Here we compare 11 films that contain tantalum. We calculate their electron affinity, minimum direct gap and ionisation energy with PBE0@PBE, using GPAW. All structures here are relaxed beforehand with PBEsol.

| crystal | crystal structure | film | electron affinity (eV) | minimum direct gap (eV) | ionisation energy (eV) |
|---|---|---|---|---|---|
| Li4TaAlO6(010) | Amm2 | 5.2 Å | 0.93 | 6.018 | 6.8 |
| TaNO(001) | P2_1/c | 10.2 Å | 4.27 | 3.803 | 8.0 |
| LaTaO4(010) | C2/c | 17.1 Å | 2.01 | 6.476 | 8.5 |
| Ta2O5(110) | Cmmm | 7.3 Å | 2.91 | 6.058 | 8.2 |
| NaTaO3(11-20) | R3c | 5.5 Å | 0.97 | 6.421 | 7.3 |
| LiTaO3(11-20) | R3c | 7.7 Å | 2.93 | 5.680 | 8.6 |
| YTaO4(010) | P2/c | 16.3 Å | 2.48 | 6.903 | 9.2 |
| TaAlO4(001) | C2/m | 12.3 Å | 2.00 | 6.660 | 8.5 |
| TaAgO3(11-20) | R-3c | 5.5 Å | 2.60 | 4.817 | 7.1 |
| MgTa2O6(001) | P4_2/mnm | 13.8 Å | 3.72 | 5.413 | 9.1 |
| Li2TaNbO6(11-20) | R-3 | 10.3 Å | 2.82 | 5.751 | 8.6 |

The electron affinity and the minimum direct gap mostly move in opposite directions in this table. Compare YTaO4(010) and Li4TaAlO6(010). The electron affinity of YTaO4(010) is larger, 2.48 eV against 0.93 eV, but its minimum direct gap is larger: 6.903 eV against 6.018 eV.

Another exception appears when we compare Ta2O5(110) with TaAgO3(11-20). Although Ta2O5(110) shows the larger electron affinity (2.91 eV against 2.60 eV for TaAgO3(11-20)), its minimum direct gap is larger, with 6.058 eV against 4.817 eV. Of all entries, YTaO4(010) shows the largest minimum direct gap (6.903 eV), while TaNO(001) shows the smallest minimum direct gap (3.803 eV).